**Work function and density of states near the Fermi level of films that contain phosphorus**

Here we look at 6 films that contain phosphorus. For each one, PBEsol calculations in VASP gave the work function and density of states near the Fermi level shown in the table. The crystal structures were relaxed beforehand with another method, PBE.

```
crystal         crystal structure                     film  work function (eV)  DOS within 0.2 eV of the Fermi level (states/eV per atom)
WP2(010)                   Cmc2_1                   16.8 Å                 5.0                                                       0.33
TaNbAsP(010)                 Imm2                    6.9 Å                 4.8                                                       0.54
Nb2AsP(010)                  Imm2                    6.9 Å                 4.7                                                       0.61
Mo5AsP4(10-10)                  –  14 Å, As at the surface                 4.7                                                       0.53
LaNi2P2(100)               I4/mmm                    8.0 Å                 4.0                                                       0.74
Li2AuP(0001)             P6_3/mmc                   11.7 Å                 2.0                                                       0.08
```

The density of states near the Fermi level does not follow the work function in any clear way here.